The following table gathers the band gap and electron affinity of 10 films that contain silicon. All values come from calculations with PBE0@PBE, carried out in GPAW 26.7.0. All crystal structures had first been relaxed with PBE, and the calculations were then carried out on those structures.

| crystal | crystal structure | film | band gap (eV) | electron affinity (eV) |
|---|---|---|---|---|
| SiGe6(001) | C2/m | 9.2 Å, H-capped | 2.011 | 3.0 |
| Si5Ge(11-20) | P3m1 | 7.8 Å, H-capped | 2.511 | 2.9 |
| SiGe(110) | zinc blende | 7.9 Å, H-capped | 2.609 | 2.7 |
| ZnSiN2(11-20) | R3m | 9.3 Å | 3.187 | 3.6 |
| HfSiO4(110) | F-43m | 11.7 Å | 3.340 | 3.9 |
| LiAgSi4N6(110) | – | 9 Å, Ag at the surface | 4.005 | 2.1 |
| LaNbSi2O8(100) | I-4m2 | 3.5 Å | 4.160 | 4.1 |
| SnSiO4(110) | C222_1 | 15.8 Å | 5.037 | 5.0 |
| MgSiO3(10-11) | R-3 | 7.9 Å | 5.564 | 1.7 |
| SiO2(010) | Cc | 4.4 Å | 8.023 | 2.0 |

For these crystals, knowing the electron affinity tells us little about the band gap, since the two are not clearly related here. Of the crystals in the table, SnSiO4(110) has the largest electron affinity, 5.0 eV, and MgSiO3(10-11) the smallest, 1.7 eV.